**Computed change in volume per atom, distance to the site's neighbours and density of states near the Fermi level of point defects in crystals that contain silicon**

We calculate the change in volume per atom, distance to the site's neighbours and density of states near the Fermi level of 6 point defects in crystals that contain silicon with r2SCAN+SOC, using the unnamed plane-wave code, and collect the results in the table below.

| crystal | crystal structure | defect | change in volume (%) | mean distance to neighbours (Å) | DOS within 0.4 eV of the Fermi level (states/eV per atom) |
|---|---|---|---|---|---|
| Zr2TaSiC4 | P3m1 | P-doped, cell of 32 atoms | -0.09 | 1.9496 | 0.3 |
| VSiC2 | P3m1 | 12.5% Bi | 3.81 | 2.3034 | 0.4 |
| WSi2 | I4/mmm | Ru-doped, cell of 48 atoms | -0.25 | 2.6164 | 0.1 |
| V3Si | Pm-3n | As-doped, cell of 32 atoms | 0.28 | 2.6429 | 1.1 |
| Pt2Si | P-62m | 5.56% Ni | -0.92 | 2.7350 | 0.2 |
| BaSi2 | CdI2 type | 16.7% Sc | -4.98 | 3.0577 | 0.3 |

VSiC2 with 12.5% Bi gives the largest change in volume per atom, 3.81 %. At the other end, BaSi2 with 16.7% Sc gives -4.98 %. Sorting by distance to the site's neighbours, we find that the change in volume per atom mostly falls as the distance to the site's neighbours rises. A comparison of VSiC2 with 12.5% Bi and P-doped Zr2TaSiC4 runs against this tendency. VSiC2 with 12.5% Bi has the larger distance to the site's neighbours of the two (2.3034 Å against 1.9496 Å), while its change in volume per atom (3.81 %) is larger than that of P-doped Zr2TaSiC4 (-0.09 %).